**Table of substitution energy and change in volume per atom for arsenic-doped crystals that contain germanium**

Here are 12 arsenic-doped crystals that contain germanium with their substitution energy and change in volume per atom, calculated with PBEsol using VASP 6.6.1.

```
crystal   crystal structure                                                                defect  substitution energy (eV)  change in volume (%)
Ti8Si7Ge               Fmmm                                            As-doped, cell of 32 atoms                       0.0                 1.757
SiGe3                  P3m1                                            As-doped, cell of 32 atoms                       0.3                 0.769
Si3Ge2Sn               P3m1                                            As-doped, cell of 36 atoms                       0.5                 0.422
RuGe                  P2_13                                            As-doped, cell of 32 atoms                       0.4                 0.305
Si5Ge2                  R3m                                            As-doped, cell of 42 atoms                       0.6                 0.276
CoGe                  P2_13                                            As-doped, cell of 32 atoms                       0.3                 0.182
Co4Si3Ge                 R3                                            As-doped, cell of 32 atoms                       0.4                 0.141
Si7Ge                 P-42m  As-doped, −2.25% biaxial strain in the (001) plane, cell of 32 atoms                       0.2                 0.138
Si9Ge                   R3m                                            As-doped, cell of 40 atoms                       0.3                 0.006
Hf2Ge                I4/mcm                                            As-doped, cell of 24 atoms                      -0.5                -0.204
SnGeSiC                 R3m                                            As-doped, cell of 28 atoms                       1.6                -0.827
GeSb2Te4               R-3m                                            As-doped, cell of 28 atoms                       0.0                -1.327
```

In terms of substitution energy, the range runs from -0.5 eV for As-doped Hf2Ge up to 1.6 eV for As-doped SnGeSiC. I can't see any clear relation between the change in volume per atom and the substitution energy in this table. The 8 crystals that contain silicon have a mean substitution energy of 0.5 eV, and the others one of 0.1 eV. The defects are neutral, and their energies are for atoms exchanged with the pure elements.